Using SIESTA at the PW91 level, we calculated the effective electron mass and band gap of 7 crystals that contain hafnium. The results are tabulated below. These calculations start from structures that had already been relaxed with r2SCAN. The mean atomic mass column is taken from the formula rather than from the calculations.

| crystal | structure | mean atomic mass (u) | electron mass (mₑ) | band gap (eV) |
|---|---|---|---|---|
| ZrHfSn2S8 | C2/m | 63.6 | 0.197 | 0.30 |
| Ba3HfSn2O9 | P4/mmm | 64.8 | 0.237 | 1.33 |
| HfWO5 | Pmn2_1 | 63.2 | 0.754 | 0.94 |
| Ba3HfTi2O9 | Pmm2 | 55.3 | 0.757 | 2.14 |
| ZrHf3Sn4S16 | P2/m | 67.3 | 0.191 | 0.31 |
| HfSnS4 | Imma | 70.9 | 0.187 | 0.32 |
| Sr3Hf2O7 | I4/mmm | 61.0 | 0.494 | 3.63 |

On the whole, the band gap tends to rise with the effective electron mass. For ZrHfSn2S8 and HfSnS4 the pattern is reversed: ZrHfSn2S8 has the larger effective electron mass (0.197 mₑ vs 0.187 mₑ) but the smaller band gap (0.30 eV vs 0.32 eV). Sr3Hf2O7 tops the table for band gap with 3.63 eV, while ZrHfSn2S8 comes last with 0.30 eV.